## Crystals of space group R3m that contain tellurium: calculated band gaps

Using VASP with LAK, we calculated the band gaps of 16 crystals of space group R3m that contain tellurium, and the results are collected in the table. Prior to these calculations, r2SCAN was used to relax the structures. The mean atomic mass needs no calculation beyond the formula itself.

| crystal | band gap (eV) | mean atomic mass (u) |
|---|---|---|
| CuSbTeSe | 0.4 | 98.0 |
| CdHg6Te4Se3 | 0.0 | 147.4 |
| MgZnTe2 | 2.2 | 86.2 |
| InAuTeSe | 0.0 | 129.6 |
| InCuTe2 | 0.0 | 108.4 |
| GeTe | 0.5 | 100.1 |
| ZnAlSbTe | 1.9 | 85.4 |
| AuBiTeSe | 0.0 | 153.1 |
| GeSnTeSe | 0.6 | 99.5 |
| AgSbTeSe | 0.0 | 109.1 |
| AuSbTeSe | 0.0 | 131.3 |
| Cd5Te4S | 0.9 | 110.5 |
| InAuTe2 | 0.0 | 141.7 |
| Mg2Cd3Te5 | 1.8 | 102.4 |
| HgZnTe2 | 0.3 | 130.3 |
| Zn6CdTe4Se3 | 0.8 | 89.4 |

As a rule, though not always, the entries with a higher mean atomic mass show a smaller band gap. For Cd5Te4S (mean atomic mass 110.5 u, band gap 0.9 eV) and CuSbTeSe (mean atomic mass 98.0 u, band gap 0.4 eV), the tendency fails: the higher mean atomic mass belongs to Cd5Te4S, yet its band gap is larger. HgZnTe2 is another exception: its mean atomic mass is higher than that of InCuTe2 (130.3 u vs. 108.4 u), yet its band gap is larger (0.3 eV vs. 0.0 eV). For AgSbTeSe and Cd5Te4S, the mean atomic mass hardly differs (109.1 u against 110.5 u), while the band gap does (0.0 eV against 0.9 eV). Mean band gap: 1.3 eV for the 4 crystals that contain zinc, 0.3 eV for the others.